# Table of surface energy and mean nearest-neighbour distance for films that contain aluminium

The table lists the surface energy and mean nearest-neighbour distance of 10 films that contain aluminium. All values were calculated with MACE-MPA-0 in MACE 0.3.16.

<table>
<tr><th>crystal</th><th>crystal structure</th><th>film</th><th>surface energy (J/m²)</th><th>mean nearest-neighbour distance (Å)</th></tr>
<tr><td>AlN(110)</td><td>zinc blende</td><td>4.7 Å</td><td>2.277</td><td>1.829</td></tr>
<tr><td>TiTaAl3Co(010)</td><td>Amm2</td><td>7.3 Å</td><td>1.820</td><td>2.554</td></tr>
<tr><td>TiAl2(100)</td><td>Cmmm</td><td>5.9 Å</td><td>1.703</td><td>2.744</td></tr>
<tr><td>AlAs(110)</td><td>zinc blende</td><td>8.1 Å</td><td>0.647</td><td>2.448</td></tr>
<tr><td>Sc2AlN3(110)</td><td>I4/mmm</td><td>6.6 Å</td><td>0.991</td><td>2.071</td></tr>
<tr><td>AlFe2Co(110)</td><td>P4/mmm</td><td>7.7 Å</td><td>1.968</td><td>2.430</td></tr>
<tr><td>Ti2Al3Co(110)</td><td>P4mm</td><td>6.1 Å</td><td>1.533</td><td>2.575</td></tr>
<tr><td>AlIn2P2N(11-20)</td><td>P3m1</td><td>3.8 Å</td><td>0.535</td><td>2.208</td></tr>
<tr><td>Al4BiSbAs2(11-20)</td><td>R3m</td><td>10.7 Å</td><td>0.457</td><td>2.520</td></tr>
<tr><td>AlInCu2O4(11-20)</td><td>P-3m1</td><td>4.6 Å</td><td>0.892</td><td>1.877</td></tr>
</table>

- In this table, knowing the mean nearest-neighbour distance does not tell us much about the surface energy.
- Of all the crystals, AlN(110) has the highest surface energy. It is 2.277 J/m². At the other end stands Al4BiSbAs2(11-20), with 0.457 J/m².
- A similar mean nearest-neighbour distance does not mean a similar surface energy. TiTaAl3Co(010) and Al4BiSbAs2(11-20) show this. Their mean nearest-neighbour distance values are 2.554 Å and 2.520 Å. Their surface energy values are 1.820 J/m² and 0.457 J/m².
- The mean surface energy is 1.774 J/m² for the 3 crystals that contain cobalt. For the others it is 1.072 J/m².